We calculated the minimum direct gaps of 11 crystals that contain carbon with LDA, using GPAW. The table collects the results. Before these calculations, the structures had been relaxed with PBEsol. The column with the mean atomic mass needs no calculation. The formula fixes it.

| crystal | structure | minimum direct gap (eV) | mean atomic mass (u) |
|---|---|---|---|
| K4TiCO6 | C2 | 3.5 | 26 |
| Mg2C | antifluorite | 1.5 | 20 |
| K4HfCO6 | Imm2 | 3.3 | 37 |
| SiCO4 | I4_1md | 4.9 | 17 |
| SiCO4 | C222_1 | 6.4 | 17 |
| K2BiPCO7 | P2_1/m | 3.9 | 37 |
| NaC | I4_1/acd | 3.3 | 18 |
| AlC2N | P222_1 | 0.5 | 16 |
| CaCdC2O6 | R-3 | 4.3 | 27 |
| BC2N | P222_1 | 2.1 | 12 |
| GaC2N | P222_1 | 0.6 | 27 |

The minimum direct gap ranges from 0.5 eV for AlC2N up to 6.4 eV for SiCO4 (C222_1). Knowing the minimum direct gap of a crystal in this table tells us little about its mean atomic mass.